**Transverse speed of sound and minimum optical phonon frequency for a set of crystals that contain germanium**

For 10 crystals that contain germanium, the transverse speed of sound and minimum optical phonon frequency were calculated with r2SCAN, using the unnamed plane-wave code, and are collected in the table that follows.

```
crystal             transverse speed of sound (km/s)  min. optical phonon at Γ (cm⁻¹)
Si3GeO8 (C2/m)                                   6.5                           215.52
GeO2 (Pbcn)                                      4.8                           199.33
Si2Ge3C (I-4m2)                                  4.1                           100.49
TiTaSi2Ge2 (F222)                                3.8                           125.87
ThGeO4 (I4_1/amd)                                2.8                           107.33
Ti2Pt2SiGe (P-4m2)                               2.8                           114.83
Y2HfGeO7 (Cm)                                    2.8                            99.59
Ge11Pb (P3m1)                                    2.8                            28.19
Ru2Ge3 (I4/mmm)                                  2.7                            82.53
La3ScGe3 (P-6m2)                                 2.3                            68.57
```

On the whole, crystals with a higher minimum optical phonon frequency also have a higher transverse speed of sound. The tendency does not hold in every case. Compare Ti2Pt2SiGe and Si2Ge3C: the former has the higher minimum optical phonon frequency (114.83 cm⁻¹ against 100.49 cm⁻¹), but its transverse speed of sound is lower (2.8 km/s against 4.1 km/s). Grouping the table, we obtain a mean transverse speed of sound of 4.3 km/s for the 4 crystals that contain silicon and of 3.0 km/s for all others. The highest transverse speed of sound in the table belongs to Si3GeO8 (6.5 km/s), the lowest to La3ScGe3 (2.3 km/s).